## Distance to the site's neighbours and change in volume per atom: values for point defects in crystals that contain silicon

This table collects calculated distance to the site's neighbours and change in volume per atom for 13 point defects in crystals that contain silicon. All values come from SevenNet-0+D3(BJ) calculations carried out in SevenNet.

```
crystal    crystal structure                                             defect  mean distance to neighbours (Å)  change in volume (%)
Si2Ge2SnC               P3m1                         Bi-doped, cell of 24 atoms                           2.7065                  2.36
ZrSiTe                P4/nmm                          P-doped, cell of 48 atoms                           2.6073                 −1.16
MoSi2                 P6_222                         Mn-doped, cell of 27 atoms                           2.5244                 −1.60
CrSi2                 P6_422                          P-doped, cell of 27 atoms                           2.4811                 −0.63
Si3Ge3N8                 P-6                          S-doped, cell of 28 atoms                           2.2106                  3.52
Ge2SiN4                I-42d                                           12.5% In                           2.1074                  3.77
SiGe3O8                 Cmmm                         In-doped, cell of 24 atoms                           2.1016                  6.00
Si7SnC8                   Cm                          B-doped, cell of 32 atoms                           2.0104                  1.26
SiO2                    Fddd                         Sb-doped, cell of 36 atoms                           1.9847                  2.30
Y2Si2O7               P2_1/m                         Fe-doped, cell of 44 atoms                           1.8586                  1.12
Si3N4                 P6_3/m                          O-doped, cell of 28 atoms                           1.8109                  0.36
Si2GeO6                   C2                                           12.5% Al                           1.7510                  1.32
ZnSiN2                   R3m  7.14% C, −1.2% biaxial strain in the (0001) plane                           1.7432                  0.23
```

No consistent connection between the distance to the site's neighbours and the change in volume per atom can be seen among these crystals. Among the entries, 5 crystals contain germanium. Their mean change in volume per atom is 3.39 %, while that of the others is 0.23 %.